### A survey of density of states near the Fermi level and degree of spin polarisation near the Fermi level in crystals that contain cobalt

The following table gathers calculated values of the density of states near the Fermi level and degree of spin polarisation near the Fermi level for 7 crystals that contain cobalt. All of them come from LDA calculations carried out in FLEUR MaX-R8.1. Before these calculations, all structures were relaxed with PBEsol.

```
crystal             DOS within 0.2 eV of the Fermi level (states/eV per atom)  degree of spin polarisation (%)
MnCo7 (P4/mmm)                                                           1.54                               54
AlCoNi (P3m1)                                                            1.15                               27
TaCoW2 (F-43m)                                                           1.04                                3
Fe4Co3Rh (P4/mmm)                                                        0.98                               61
Fe4CoPd5 (P4/mmm)                                                        0.83                               63
Mn2CoRhGe2 (P-6m2)                                                       0.75                                8
TiMnCo2 (Heusler)                                                        0.56                               24
```

The density of states near the Fermi level is highest for MnCo7 (1.54 states/eV per atom) and lowest for TiMnCo2 (0.56 states/eV per atom). The density of states near the Fermi level does not follow the degree of spin polarisation near the Fermi level in any recognisable way across this set.